Point defects in crystals that contain scandium: calculated change in volume per atom and distance to the site's neighbours

Below are the calculated change in volume per atom and distance to the site's neighbours of 16 point defects in crystals that contain scandium. All values come from CHGNet 0.3.0 calculations in the chgnet package.

```json
[
  {"crystal": "YSc2In2N5", "crystal structure": "Immm", "defect": "10% Si", "change in volume (%)": 7.355, "mean distance to neighbours (Å)": 2.577},
  {"crystal": "Sc5Al2N7", "crystal structure": "I-4m2", "defect": "7.14% C", "change in volume (%)": 1.105, "mean distance to neighbours (Å)": 2.088},
  {"crystal": "YSc2N3", "crystal structure": "Immm", "defect": "16.7% C", "change in volume (%)": 1.630, "mean distance to neighbours (Å)": 2.386},
  {"crystal": "ScAlN2", "crystal structure": "R-3m", "defect": "12.5% Si", "change in volume (%)": 15.178, "mean distance to neighbours (Å)": 2.448},
  {"crystal": "ScAl2", "crystal structure": "cubic Laves", "defect": "12.5% Hf", "change in volume (%)": -0.489, "mean distance to neighbours (Å)": 3.149},
  {"crystal": "ScRh3B", "crystal structure": "Pm-3m", "defect": "25% C", "change in volume (%)": -0.330, "mean distance to neighbours (Å)": 2.023},
  {"crystal": "ScGaIn2N4", "crystal structure": "P3m1", "defect": "Sn-doped, cell of 32 atoms", "change in volume (%)": 1.864, "mean distance to neighbours (Å)": 2.129},
  {"crystal": "Sc3AlInN5", "crystal structure": "Cm", "defect": "Hf-doped, cell of 30 atoms", "change in volume (%)": 1.023, "mean distance to neighbours (Å)": 2.217},
  {"crystal": "ScAlO3", "crystal structure": "R3c", "defect": "25% Zr", "change in volume (%)": 6.534, "mean distance to neighbours (Å)": 2.143},
  {"crystal": "ScN", "crystal structure": "rock salt", "defect": "Ta-doped, cell of 32 atoms", "change in volume (%)": -0.849, "mean distance to neighbours (Å)": 2.157},
  {"crystal": "YScN2", "crystal structure": "P4/mmm", "defect": "S-doped, cell of 32 atoms", "change in volume (%)": 2.625, "mean distance to neighbours (Å)": 2.574},
  {"crystal": "LaSc3B4O12", "crystal structure": "R32", "defect": "12.5% Ge", "change in volume (%)": 2.535, "mean distance to neighbours (Å)": 1.762},
  {"crystal": "ScZn3AlO6", "crystal structure": "R3m", "defect": "In-doped, cell of 44 atoms", "change in volume (%)": 1.520, "mean distance to neighbours (Å)": 2.097},
  {"crystal": "Sc2Si2O7", "crystal structure": "C2/m", "defect": "16.7% Mg", "change in volume (%)": -0.381, "mean distance to neighbours (Å)": 2.152},
  {"crystal": "Sc5In2N7", "crystal structure": "R-3m", "defect": "6.67% Ti", "change in volume (%)": -0.699, "mean distance to neighbours (Å)": 2.171},
  {"crystal": "Y2Sc3N5", "crystal structure": "Immm", "defect": "20% C", "change in volume (%)": 1.947, "mean distance to neighbours (Å)": 2.401}
]
```

ScAl2 with 12.5% Hf shows the largest distance to the site's neighbours in the table, 3.149 Å, while LaSc3B4O12 with 12.5% Ge shows the smallest, 1.762 Å. In this table, the change in volume per atom and the distance to the site's neighbours show no clear relation. The 4 crystals that contain oxygen have a mean distance to the site's neighbours of 2.038 Å. For the others, the mean is 2.360 Å.